The table lists the band gap and mean nearest-neighbour distance of 11 crystals of space group Pbam, calculated with r2SCAN in VASP.

| crystal | band gap (eV) | mean nearest-neighbour distance (Å) |
|---|---|---|
| Ti3Rh5 | 0.000 | 2.56 |
| Zn2SnO4 | 1.949 | 1.96 |
| Ba2PbO4 | 1.609 | 2.34 |
| Ta2O5 | 3.467 | 1.86 |
| RbTe | 1.138 | 3.23 |
| Ta2S5 | 0.799 | 2.29 |
| Nb2O5 | 3.025 | 1.85 |
| Nb2Pd3Se8 | 0.707 | 2.48 |
| Ca2SnO4 | 3.463 | 2.16 |
| Nb2Pd3S8 | 0.817 | 2.36 |
| V2O5 | 1.547 | 1.70 |

Crystals with a larger mean nearest-neighbour distance mostly have a smaller band gap. Ca2SnO4 and V2O5 run against the tendency. Ca2SnO4 has the larger mean nearest-neighbour distance, 2.16 Å against 1.70 Å, yet the larger band gap, 3.463 eV against 1.547 eV. Ta2O5 has the largest band gap in the table (3.467 eV), Ti3Rh5 the smallest band gap (0.000 eV). Mean band gap: 2.510 eV for the 6 crystals that contain oxygen, 0.692 eV for the rest. Down the group, the band gap increases step by step: V2O5 1.547 eV, Nb2O5 3.025 eV, Ta2O5 3.467 eV.